**Data on bulk modulus, Debye temperature and volume per atom for crystals of space group C2**

For each of 11 crystals of space group C2, the table gives bulk modulus, Debye temperature and volume per atom. The values come from calculations with PET-MAD-S 1.6, carried out in UPET.

\begin{tabular}{lrrr}
\hline
crystal & bulk modulus (GPa) & elastic Debye temperature (K) & volume per atom (Å³) \\
\hline
Nb2VCN2 & 273.95 & 780.9 & 10.399 \\
Sc6GaInN8 & 197.69 & 740.5 & 11.271 \\
In2Cu2SeS3 & 66.61 & 257.1 & 21.988 \\
Al2In2Se5S & 75.54 & 279.2 & 22.491 \\
Rb3NaH4 & 13.58 & 226.4 & 23.310 \\
Al3Ga2InSb4P2 & 56.72 & 292.1 & 26.871 \\
Si5Sn7 & 54.20 & 271.3 & 28.373 \\
AlGa2In3Sb4P2 & 52.50 & 251.9 & 28.709 \\
CaMgZn2Sn2Se8 & 27.98 & 179.2 & 28.721 \\
Cu3AgHg2Sn2Te8 & 45.63 & 168.2 & 31.285 \\
Zn2Ga3InTe8 & 31.27 & 202.0 & 31.446 \\
\hline
\end{tabular}

- Of all entries, Nb2VCN2 has the highest bulk modulus, 273.95 GPa, and Rb3NaH4 the lowest bulk modulus, 13.58 GPa.
- A higher bulk modulus mostly goes with a higher Debye temperature in this set.
- The tendency does not hold in every case. Compare Cu3AgHg2Sn2Te8 and Rb3NaH4: the former has the higher bulk modulus (45.63 GPa against 13.58 GPa), but its Debye temperature is lower (168.2 K against 226.4 K).